**Computed values of distance to the site's neighbours and change in volume per atom for point defects in crystals that contain silver**

This table presents the distance to the site's neighbours and change in volume per atom of 8 point defects in crystals that contain silver. The values were computed with PBEsol using the unnamed plane-wave code.

```
crystal	crystal structure	defect	mean distance to neighbours (Å)	change in volume (%)
ZrAg	P4/nmm	Pd-doped, cell of 32 atoms	3.0757	-0.43
CuAg2Sn	Pmm2	12.5% Au	2.9258	1.08
TiAg	P4/nmm	Hf-doped, cell of 32 atoms	2.8917	1.04
In3Ag	P6_3/mmc	Mn-doped, cell of 24 atoms	2.8539	-0.47
LiAg3	P6_3/mmc	25% Zn, +3% biaxial strain in the (0001) plane	2.8470	-0.22
Al4Ag3	I4/mmm	Cu-doped, cell of 35 atoms	2.8361	-0.91
BaMgAgGe2	I-4m2	Si-doped, cell of 25 atoms	2.6375	-0.53
Ag2HgSnTe2Se2	Fmm2	Ga-doped, cell of 32 atoms	2.5366	-1.76
```

The change in volume per atom ranges from -1.76 % for Ga-doped Ag2HgSnTe2Se2 to 1.08 % for CuAg2Sn with 12.5% Au. As a rule, those crystals whose change in volume per atom is larger also have a distance to the site's neighbours that is larger. Not every crystal fits. Hf-doped TiAg has a larger change in volume per atom than Pd-doped ZrAg (1.04 % against -0.43 %), but a smaller distance to the site's neighbours (2.8917 Å against 3.0757 Å).